Gathered in the table are 6 crystals that contain oxygen, together with their elastic constant C11, elastic constant C12 and effective electron mass as calculated with VASP using PBE+U.

```
crystal           structure  C11 (GPa)  C12 (GPa)  electron mass (mₑ)
Ce3ZrO8              P4/mmm        295      178.7                3.20
BaTiSO2              P4/mmm        212      135.8                0.46
HfSnO3     cubic perovskite        325       88.7                0.25
Cu2O                  Pn-3m        105       92.9                0.66
GeCO4                 F-43m        169      140.1                0.53
TiSnPb2O6             Fm-3m        266      104.2                0.31
```

In most of these crystals a larger effective electron mass is matched by a higher elastic constant C12, although this holds as a tendency rather than a rule. One pair that goes against it is Cu2O and BaTiSO2. Although Cu2O has the larger effective electron mass, 0.66 mₑ compared with 0.46 mₑ, its elastic constant C12 of 92.9 GPa is lower than the 135.8 GPa of BaTiSO2. Of the crystals in the table, Ce3ZrO8 has the highest elastic constant C12, at 178.7 GPa, while HfSnO3 has the lowest, at 88.7 GPa.